I used GPAW with PBEsol to calculate the substitution energy and maximum atomic spin moment for 13 vanadium-doped crystals. The table gives the values I obtained.

| crystal | crystal structure | defect | substitution energy (eV) | max. spin moment of an atom (μB) |
|---|---|---|---|---|
| Si5Ge4C | R3m | V-doped, cell of 30 atoms | 2.573 | 1.198 |
| SiGeO4 | Cmmm | V-doped, cell of 24 atoms | 1.199 | 0.960 |
| Zr2HfTiO8 | I-4 | V-doped, cell of 48 atoms | 2.651 | 0.894 |
| ZrHfTiN3 | P3m1 | V-doped, cell of 24 atoms | 1.945 | 1.002 |
| TiSiC2 | P3m1 | V-doped, cell of 36 atoms | 0.564 | 0.127 |
| TaSe2 | – | V-doped, sheet, cell of 36 atoms | 0.260 | 1.126 |
| MgTaZnRe | F-43m | V-doped, cell of 32 atoms | 1.032 | 1.282 |
| Si2GeN4 | P2_1/m | V-doped, cell of 28 atoms | 1.872 | 0.875 |
| CdCu2SnSe4 | I-42m | V-doped, cell of 32 atoms | −0.001 | 1.136 |
| TiMo | CsCl type | V-doped, cell of 32 atoms | 0.221 | 0.592 |
| NbS2 | – | V-doped, sheet, cell of 36 atoms | 0.609 | 0.458 |
| ZnSnP2 | I-42d | V-doped, cell of 32 atoms | 0.746 | 1.001 |
| MgCr5Se8 | F-43m | V-doped, cell of 28 atoms | −0.293 | 3.329 |

- Of all the crystals in the table, V-doped Zr2HfTiO8 has the highest substitution energy (2.651 eV) and V-doped MgCr5Se8 the lowest (−0.293 eV).
- The substitution energy and the maximum atomic spin moment do not seem to be related in any clear way here.
- I split the table into the 3 crystals that contain selenium and the rest. The first group has a mean substitution energy of −0.011 eV, the second one of 1.341 eV.

The defect energies are for neutral defects, with atoms taken from or added to the pure elements.